## Results for crystals of space group Pm that contain phosphorus: band gaps

Calculations with HSE06@PBE in GPAW provide the band gaps of 12 crystals of space group Pm that contain phosphorus, which are set out in the table below. Before these calculations were carried out, the crystal structures had been relaxed with a different method, PBEsol. Whereas the other quantities were calculated, the mean atomic mass is obtained directly from the formula of each crystal.

```
crystal        band gap (eV)  mean atomic mass (u)
K8ZnHgAs2P2              1.5                    56
AlGa7SbAs5P2             1.0                    67
Ga5InSb2AsP3             1.0                    73
Al4GaIn3As2P6            1.6                    54
Al2In4AsP5               1.8                    62
Ga2Sb2As3P               1.2                    80
Al3GaAs3P                1.9                    51
Al2In4SbP5               1.0                    66
AlGa5P6                  2.2                    47
Al8As5P3                 2.0                    43
Ga2In2As3P               0.8                    78
AlIn5B2P8                0.9                    54
```

The largest band gap in the table is found for AlGa5P6, namely 2.2 eV, and the smallest for Ga2In2As3P, namely 0.8 eV. Broadly speaking, the band gap falls as the mean atomic mass rises in this set, so that crystals with a higher mean atomic mass mostly show a smaller band gap. The comparison between Ga2Sb2As3P and AlIn5B2P8 does not fit this picture. The mean atomic mass of Ga2Sb2As3P is 80 u, higher than the 54 u of AlIn5B2P8, but the band gap of Ga2Sb2As3P is larger, at 1.2 eV compared with 0.9 eV. Taken as a group, the 4 crystals that contain antimony show a mean band gap of 1.1 eV, compared with 1.6 eV for the others.